Comparing crystals of space group Cmcm by volume per atom and density

Here the calculated volume per atom and density are shown for 15 crystals of space group Cmcm. The values come from PET-OMAD-S calculations carried out in UPET. No calculation is involved in the mean atomic mass, which is obtained from the formula.

| crystal | volume per atom (Å³) | density (g/cm³) | mean atomic mass (u) |
|---|---|---|---|
| TaVO5 | 16.0 | 4.628 | 44.56 |
| MgSiO3 | 8.2 | 4.072 | 20.08 |
| WB | 10.3 | 15.711 | 97.33 |
| Ti3Sn | 17.3 | 6.277 | 65.58 |
| ZrPt | 18.7 | 12.729 | 143.15 |
| K2AuSb | 32.6 | 5.048 | 99.23 |
| Al3CoNiCu | 12.2 | 5.968 | 43.69 |
| Y2HfO5 | 15.2 | 5.947 | 54.54 |
| SrBi | 35.7 | 6.889 | 148.30 |
| SrLuCuS3 | 20.4 | 5.732 | 70.39 |
| YSc2In2N5 | 12.4 | 6.406 | 47.85 |
| BaPb | 40.2 | 7.122 | 172.26 |
| CsSn | 46.3 | 4.508 | 125.81 |
| Al | 17.3 | 2.591 | 26.98 |
| CdSO4 | 13.2 | 4.357 | 34.74 |

The two ends of the volume per atom column are CsSn, whose value of 46.3 Å³ is the largest, and MgSiO3, whose value of 8.2 Å³ is the smallest. Across most of the table, the crystals with a higher mean atomic mass are also the ones with a larger volume per atom. Al and WB are one counterexample. The mean atomic mass of WB (97.33 u) is higher than that of Al (26.98 u), but the volume per atom of WB (10.3 Å³) is smaller than that of Al (17.3 Å³). The crystals WB and K2AuSb have nearly the same mean atomic mass, 97.33 u and 99.23 u, but clearly different values of the volume per atom, 10.3 Å³ and 32.6 Å³. Among the crystals, 4 contain oxygen. Their mean volume per atom is 13.1 Å³, compared with 23.9 Å³ for the remaining ones.

Whether each of these crystals can be made is not something these calculations show, and some exist only on paper.